The table covers 12 arsenic vacancies. Each row gives outward shift of the neighbours and maximum shift of a host atom as calculated with PBE, using CP2K.

```
crystal	crystal structure	defect	mean outward shift of neighbours (Å)	max. shift of a host atom (Å)
GeAsSe	–	As vacancy, sheet, cell of 23 atoms	-0.011	0.88
Ga3Sb2As	Imm2	As vacancy, cell of 29 atoms	-0.194	0.56
Li2Mg3As2S	P4/mmm	As vacancy, cell of 31 atoms	0.166	0.43
In2AsP	P-4m2	As vacancy, cell of 31 atoms	-0.306	0.43
LaSb2As3	P-6m2	As vacancy (next to 3 La and 3 Sb), cell of 23 atoms	-0.046	0.42
NaCuAs	P6_3/mmc	As vacancy, cell of 23 atoms	0.355	0.35
In3AsP2	P3m1	As vacancy, cell of 23 atoms	-0.138	0.32
In2SbAs	P-4m2	As vacancy, cell of 31 atoms	-0.245	0.28
RuOsAs4	P2/m	As vacancy (next to 1 As, 1 Os and 2 Ru), cell of 23 atoms	0.169	0.28
CoNiSi2As2	R3m	As vacancy (next to 3 Co, 1 Ni and 6 Si), cell of 23 atoms	-0.053	0.18
Sn4As3	R-3m	As vacancy (site 1 of 2), cell of 27 atoms	-0.095	0.17
Sn4As3P	Pm-3m	As vacancy, cell of 31 atoms	0.015	0.02
```

The As vacancy in NaCuAs has the largest outward shift of the neighbours in the table, 0.355 Å, and the As vacancy in In2AsP the smallest, -0.306 Å. Sorting by outward shift of the neighbours does not bring the maximum shift of a host atom into any clear order in this set.